For 12 point defects in crystals that contain nitrogen, the maximum shift of a host atom, outward shift of the neighbours, defect formation energy and density of states near the Fermi level were calculated with PBE, using Quantum ESPRESSO 7.5, and are given in the following table.

```
crystal   crystal structure                                              defect  max. shift of a host atom (Å)  mean outward shift of neighbours (Å)  defect formation energy (eV)  DOS within 0.4 eV of the Fermi level (states/eV per atom)
ZrHfN2                P-6m2                 Zr-on-Hf antisite, cell of 36 atoms                           0.02                                  0.02                           0.0                                                       0.26
ZrTi2N3               P-3m1                        Zr vacancy, cell of 23 atoms                           0.09                                  0.05                           2.6                                                       0.37
WMo3N4                P-6m2                  Mo-on-W antisite, cell of 32 atoms                           0.02                                  0.02                          −0.2                                                       0.43
NbMoCN                 P3m1                 Nb-on-Mo antisite, cell of 36 atoms                           0.03                                  0.02                          −0.7                                                       0.35
Ta5MoN6               P-31m          Ta vacancy (site 1 of 3), cell of 35 atoms                           0.16                                  0.05                           1.7                                                       0.31
Ti2CN                  R-3m                   C-on-N antisite, cell of 28 atoms                           0.01                                 −0.01                           1.7                                                       0.30
V3CN2                 P-3m1                         C vacancy, cell of 23 atoms                           0.11                                  0.09                           0.0                                                       0.75
WMoN2                  P3m1           N vacancy (site 4 of 4), cell of 31 atoms                           0.04                                 −0.02                           1.3                                                       0.42
Zr2HfN3              I4/mmm                 Hf-on-Zr antisite, cell of 30 atoms                           0.04                                 −0.04                           0.1                                                       0.33
Hf2TiCN2               P3m1  Hf vacancy (next to 3 C and 3 N), cell of 23 atoms                           0.11                                  0.09                           4.4                                                       0.19
TaW2N3                P-6m2                         W vacancy, cell of 23 atoms                           0.10                                  0.05                          −2.1                                                       0.25
ZrHf3N4               Pm-3m                        Zr vacancy, cell of 31 atoms                           0.05                                  0.03                           2.3                                                       0.31
```

For the crystals in the table, the defect formation energy does not follow the density of states near the Fermi level in any evident way. The density of states near the Fermi level ranges from 0.19 states/eV per atom for the Hf vacancy in Hf2TiCN2 to 0.75 states/eV per atom for the C vacancy in V3CN2. A mean density of states near the Fermi level of 0.27 states/eV per atom is found for the 4 crystals that contain hafnium, and one of 0.40 states/eV per atom for the rest.

Each defect is neutral, and its energy is computed for atoms exchanged with the pure elements.